### Crystals of four elements: minimum direct gap and formation energy

Below are minimum direct gap and formation energy of 16 crystals of four elements. The values come from PBEsol calculations run in CP2K. Mean atomic mass follows directly from composition and needs no calculation.

```
crystal     structure  minimum direct gap (eV)  formation energy (eV/atom)  mean atomic mass (u)
Ba2SrTi3O9       Cmmm                      1.9                       -3.23                    43
MgHfAl2O6          R3                      5.1                       -3.12                    35
HfAl2PbO6      P4/mmm                      2.9                       -2.59                    54
HfTi2Pb3O9       Pmm2                      2.2                       -2.51                    69
Ca2MgSO6        Fm-3m                      2.3                       -2.23                    23
SrCaSn2O6        Amm2                      2.1                       -2.10                    46
SrCaSn2O6       Fm-3m                      1.5                       -2.08                    46
ZrSnPb2O6          Pm                      2.4                       -1.96                    72
YIn2BiO6        P-3m1                      2.1                       -1.93                    62
AlInCdO4          R3m                      1.1                       -1.91                    45
LaIn2BiO6       P-3m1                      2.3                       -1.88                    67
Y2ScAlN4         C2/m                      1.1                       -1.66                    38
Sr2ZrSnS6       P-3m1                      0.5                       -1.30                    58
KLiBi2O6          R32                      0.3                       -1.07                    56
ScAl2InN4        P2/m                      1.9                       -1.06                    34
YTlGe2N4          I-4                      0.8                       -0.29                    62
```

Minimum direct gap is largest for MgHfAl2O6, at 5.1 eV, and smallest for KLiBi2O6, at 0.3 eV. The table shows formation energy falling as minimum direct gap rises. Crystals with a larger minimum direct gap mostly have a lower formation energy. ZrSnPb2O6 and Ba2SrTi3O9 go against this tendency. ZrSnPb2O6 has the larger minimum direct gap (2.4 eV against 1.9 eV), yet its formation energy is higher: -1.96 eV/atom against -3.23 eV/atom. LaIn2BiO6 is also an exception: it has the larger minimum direct gap (2.3 eV against 1.5 eV for SrCaSn2O6 (Fm-3m)), yet its formation energy is higher, at -1.88 eV/atom against -2.08 eV/atom. Mean minimum direct gap: 3.4 eV for the 3 crystals that contain hafnium, 1.6 eV for the rest.